For 13 point defects in crystals that contain lanthanum, we calculated the change in volume per atom and distance to the site's neighbours using PET-OMAD-S as implemented in UPET 0.3.1, and the results are collected here.

| crystal | crystal structure | defect | change in volume (%) | mean distance to neighbours (Å) |
|---|---|---|---|---|
| LaRu2P2 | I4/mmm | Ba-doped, cell of 25 atoms | 2.690 | 3.33 |
| La3Si2 | P4/mbm | Sr-doped, cell of 30 atoms | 0.451 | 3.24 |
| LaIr2 | cubic Laves | Hf-doped, cell of 24 atoms | -1.249 | 3.13 |
| LaAu | Cmcm | 25% Y, −0.5% biaxial strain in the (001) plane | -3.651 | 3.10 |
| LiLaSnP2 | Pmmm | 16.7% Hf | 0.692 | 2.89 |
| LaTi3Si4 | Pm | 6.25% Sb | 1.348 | 2.81 |
| LiLaCdP2 | Pmmm | 25% Ga | -1.065 | 2.71 |
| La3InN | Pm-3m | 12.5% C | 0.707 | 2.57 |
| LaPd2Sb2 | P4/nmm | 25% Ge | -3.750 | 2.53 |
| LaCu2Si2 | I4/mmm | 25% Pd | 1.984 | 2.45 |
| BaLaCuBO5 | P4bm | In-doped, cell of 36 atoms | 2.740 | 2.09 |
| KLaIrO4 | I4mm | 25% N | 0.019 | 1.95 |
| LaC2 | I4/mmm | N-doped, cell of 24 atoms | -0.629 | 1.26 |

We find no clear connection between the distance to the site's neighbours and the change in volume per atom in this set. The change in volume per atom is largest for In-doped BaLaCuBO5 (2.740 %) and smallest for LaPd2Sb2 with 25% Ge (-3.750 %).